**Calculated values: lattice parameter c, density, Drude plasma energy and Fermi velocity of crystals of space group Cmmm that contain nitrogen**

This table covers 6 crystals of space group Cmmm that contain nitrogen. Their lattice parameter c, density, Drude plasma energy and Fermi velocity were obtained from calculations with r2SCAN in the unnamed plane-wave code.

```json
[
  {"crystal": "HfTi2N", "c (Å)": 3.047, "density (g/cm³)": 8.1, "Drude plasma energy (eV)": 3.59, "mean Fermi velocity (×10⁵ m/s)": 3.80},
  {"crystal": "Hf2NbN", "c (Å)": 3.088, "density (g/cm³)": 11.7, "Drude plasma energy (eV)": 3.91, "mean Fermi velocity (×10⁵ m/s)": 3.94},
  {"crystal": "HfW2N", "c (Å)": 3.092, "density (g/cm³)": 15.9, "Drude plasma energy (eV)": 4.81, "mean Fermi velocity (×10⁵ m/s)": 3.63},
  {"crystal": "HfMo2N", "c (Å)": 3.121, "density (g/cm³)": 11.0, "Drude plasma energy (eV)": 5.17, "mean Fermi velocity (×10⁵ m/s)": 3.72},
  {"crystal": "Hf2TiN", "c (Å)": 3.128, "density (g/cm³)": 10.6, "Drude plasma energy (eV)": 3.56, "mean Fermi velocity (×10⁵ m/s)": 3.22},
  {"crystal": "ZrHf2N", "c (Å)": 3.199, "density (g/cm³)": 10.9, "Drude plasma energy (eV)": 3.75, "mean Fermi velocity (×10⁵ m/s)": 4.27}
]
```

Of all entries, the highest density belongs to HfW2N (15.9 g/cm³) and the lowest density to HfTi2N (8.1 g/cm³). On the whole, the density increases with the Drude plasma energy, though the trend admits exceptions. One departure from the trend concerns HfTi2N and Hf2TiN. The Drude plasma energy is 3.59 eV for HfTi2N and 3.56 eV for Hf2TiN, while the density is 8.1 g/cm³ and 10.6 g/cm³ respectively, so the density of HfTi2N is lower.